The table below gives the work function and density of states near the Fermi level of 13 films with (100) faces, all calculated with r2SCAN in the unnamed code. I should mention that the crystal structures were relaxed beforehand with LDA, not with the method used here.

```
crystal,crystal structure,film,work function (eV),DOS within 0.2 eV of the Fermi level (states/eV per atom)
SrLaCuO4(100),I4mm,7.6 Å,3.718,0.3
Co3Pd2PtO6(100),C2/m,19.0 Å,5.427,0.3
Cu3Pt(100),P2/m,12.6 Å,4.890,0.4
HfAl3(100),I4/mmm,7.9 Å,4.357,0.5
Ir5Ru(100),C2/m,8.8 Å,5.449,0.8
TiCoNiSi6(100),I4mm,5.4 Å,4.688,0.4
TaNbN2(100),Imm2,4.4 Å,4.093,0.7
Hf4CN2(100),I4/mmm,11.2 Å,2.877,0.5
ZrHfC(100),Pmn2_1,5.0 Å,3.264,0.6
Ti5WC6(100),C2/m,19.2 Å,4.032,0.2
CoGe(100),C2/m,16.9 Å,4.527,0.6
NiGe(100),Pnma,10.5 Å,4.737,0.4
Mn2SO3(100),–,"9 Å, S at the surface",6.113,0.1
```

I can't see any clear relation between work function and density of states near the Fermi level in this table.